The table below gives calculated volume per atom, shear modulus, Poisson's ratio and formation energy for 12 crystals of space group Cmcm, obtained with MACE-MPA-0 as implemented in MACE.

```
crystal   volume per atom (Å³)  shear modulus (GPa)  Poisson's ratio  formation energy (eV/atom)
ZrHfAl6                   17.0                   82             0.22                      -0.431
Li4SiO4                    9.5                   54             0.25                      -2.472
Mn3B                       9.5                  131             0.26                      -0.336
RbCaYTe3                  39.6                    7             0.28                      -1.339
SrCaZnN2                  17.9                   35             0.29                      -0.657
ZrAl2O5                   11.6                   72             0.30                      -3.237
Li2SeO4                   11.5                   23             0.31                      -1.536
CoCu3                     11.8                   54             0.33                       0.106
CsAgO                     30.7                    7             0.35                      -0.852
Y2ZrO5                    16.1                   45             0.35                      -3.651
Cu3Ag3Pt                  15.1                   34             0.36                      -0.022
AgBi2                     29.5                    9             0.40                       0.067
```

The mean shear modulus is 17 GPa for the 3 crystals that contain silver and 56 GPa for those that do not. As a rule, though not without exception, a larger volume per atom is accompanied by a lower shear modulus in this set. ZrHfAl6 and Li2SeO4 go against this tendency. The volume per atom of ZrHfAl6 is larger (17.0 Å³ compared with 11.5 Å³), but its shear modulus, at 82 GPa, is higher than the 23 GPa of Li2SeO4.